# Calculated band gap and density of crystals that contain scandium

The table lists the band gap and density of 13 crystals that contain scandium, calculated with PBE in VASP 6.6.1. No calculation is needed for the mean atomic mass, which follows from the formula.

\begin{tabular}{lrrrr}
\hline
crystal & structure & band gap (eV) & density (g/cm³) & mean atomic mass (u) \\
\hline
Sc5AlN6 & P-6m2 & 0.8 & 3.6 & 27.98 \\
Rb6ScAlO6 & Cm & 2.5 & 3.7 & 48.62 \\
LaSc2AlO6 & R3 & 4.2 & 4.8 & 35.18 \\
La2YScO6 & R3 & 4.4 & 5.7 & 50.77 \\
LuYSc2O6 & R32 & 3.5 & 5.9 & 44.98 \\
Y6ScInN8 & P2/m & 0.5 & 5.9 & 50.33 \\
Y2ScInN4 & I-4m2 & 0.8 & 6.0 & 49.20 \\
Sc2AlGaIn2N6 & Pmm2 & 1.4 & 6.1 & 41.69 \\
ScSn3As4 & Pm-3m & 0.0 & 6.1 & 87.60 \\
LuScS2 & P4/mmm & 0.0 & 6.3 & 71.01 \\
MgScTlAg & F-43m & 0.0 & 7.5 & 95.38 \\
ScRh6AsP3 & P-6 & 0.0 & 8.5 & 75.48 \\
ScGaAu & P6\_3mc & 0.0 & 9.2 & 103.88 \\
\hline
\end{tabular}

LuYSc2O6 and Y2ScInN4 have nearly the same density (5.9 g/cm³ and 6.0 g/cm³) but clearly different band gaps: 3.5 eV and 0.8 eV. Density and band gap mostly run opposite: a higher density usually means a smaller band gap. LuYSc2O6 and Sc5AlN6 go against this. LuYSc2O6 has the higher density (5.9 g/cm³ against 3.6 g/cm³), yet its band gap is larger: 3.5 eV against 0.8 eV.